Calculated mean nearest-neighbour distance and work function of films that contain silicon

Below are the mean nearest-neighbour distance and work function of 16 films that contain silicon, as calculated using PBE in VASP.

| crystal | crystal structure | film | mean nearest-neighbour distance (Å) | work function (eV) |
|---|---|---|---|---|
| W2MoSi6(010) | Immm | 7.9 Å | 2.5503 | 4.5 |
| La2Co2SiPb(100) | – | 8 Å, Pb at the surface | 2.5276 | 3.1 |
| YbZrSi2(010) | Amm2 | 4.1 Å | 2.6138 | 3.6 |
| Ta3Si5Ge(001) | C2 | 6.6 Å | 2.6267 | 4.2 |
| NiSi(010) | Pnma | 8.4 Å | 2.2672 | 4.8 |
| NiPdSiGe(100) | Pmn2_1 | 7.0 Å | 2.3403 | 4.5 |
| CoCuSi2(010) | Pmn2_1 | 5.2 Å | 2.3213 | 4.8 |
| CoRuSi2(100) | P2_1 | 4.6 Å | 2.3272 | 4.6 |
| MoSiGe(110) | I4mm | 7.0 Å | 2.5803 | 4.2 |
| NiPtSiGe(100) | Pmn2_1 | 5.3 Å | 2.3422 | 4.5 |
| LaNiSi2(001) | Cmcm | 4.1 Å | 2.4968 | 3.7 |
| Pt2Si(101) | I4/mmm | 9.8 Å | 2.4191 | 4.9 |
| ZrSi(010) | – | 8 Å, Si at the surface | 2.5573 | 3.5 |
| CoNiSi2(100) | Pmn2_1 | 6.3 Å | 2.2278 | 4.7 |
| NiMoSi(110) | half-Heusler | 4.0 Å | 2.3526 | 4.6 |
| MnBeNi4Si2(110) | – | 8 Å, Be at the surface | 2.3341 | 5.0 |

A larger work function tends to go with a smaller mean nearest-neighbour distance, although not in every case. Compare Ta3Si5Ge(001) with La2Co2SiPb(100): work function 4.2 eV against 3.1 eV, mean nearest-neighbour distance 2.6267 Å against 2.5276 Å. Here the larger work function comes with a larger mean nearest-neighbour distance, contrary to the tendency. For mean nearest-neighbour distance, the extremes are Ta3Si5Ge(001) at 2.6267 Å and CoNiSi2(100) at 2.2278 Å, the former being the largest and the latter the smallest in the table.